# Comparison of volume per atom, Grüneisen parameter and entropy at 298 K across crystals of the Cu3Au type that contain indium

For 9 crystals of the Cu3Au type that contain indium, the volume per atom, Grüneisen parameter and entropy at 298 K were calculated with PBEsol, using VASP 6.6.1, and the results are collected in the following table.

\begin{tabular}{lrrr}
\hline
crystal & volume per atom (Å³) & Grüneisen parameter at 300 K & entropy at 298 K (J/(K·mol of atoms)) \\
\hline
Sc3In & 22.209 & 1.3 & 36 \\
Al3In & 18.644 & 2.4 & 37 \\
InCu3 & 13.650 & 2.5 & 38 \\
InPt3 & 15.917 & 2.7 & 41 \\
ScIn3 & 22.119 & 2.0 & 43 \\
InAg3 & 17.738 & 2.7 & 45 \\
LuIn3 & 23.185 & 2.0 & 46 \\
LaIn3 & 26.047 & 1.9 & 47 \\
InAu3 & 17.923 & 4.2 & 53 \\
\hline
\end{tabular}

The volume per atom and the Grüneisen parameter are seen to move in opposite directions in most cases, so that crystals with a larger volume per atom tend to show a smaller Grüneisen parameter. The trend does not hold for InAu3 and InCu3: although InAu3 has the larger volume per atom of the two (17.923 Å³ against 13.650 Å³), its Grüneisen parameter of 4.2 is larger than the 2.5 of InCu3. The largest volume per atom in the table is found for LaIn3, at 26.047 Å³, and the smallest volume per atom for InCu3, at 13.650 Å³.